### Computed density and minimum direct gap of crystals that contain sodium

The following table gives calculated density and minimum direct gap for 9 crystals that contain sodium. The calculations used LDA as implemented in CP2K. The mean atomic mass is not a calculated result but follows directly from the chemical formula.

```
crystal           mean atomic mass (u)  density (g/cm³)  minimum direct gap (eV)
Na3BS3 (C2/c)                       25             2.17                    2.466
Na3PS4 (I-43m)                      29             2.40                    1.917
NaCl (rock salt)                    29             2.34                    4.989
Na2Te (P6_3/mmc)                    58             3.67                    0.875
NaBiS2 (R-3m)                       74             5.39                    1.382
NaBiO3 (R-3)                        56             6.66                    1.316
Na2MgC2O6 (R-3)                     17             2.87                    4.705
NaTlS2 (R-3m)                       73             5.67                    0.828
NaInS2 (R-3m)                       50             4.15                    1.869
```

A higher density tends to go with a smaller minimum direct gap, although not in every case. Take NaBiS2 and Na2Te. The density of NaBiS2 is higher, 5.39 g/cm³ against 3.67 g/cm³, but its minimum direct gap, 1.382 eV, is larger than that of Na2Te, 0.875 eV. The density ranges from 2.17 g/cm³ for Na3BS3 to 6.66 g/cm³ for NaBiO3. LDA generally yields slightly compressed volumes, and the densities it gives are accordingly somewhat overestimated.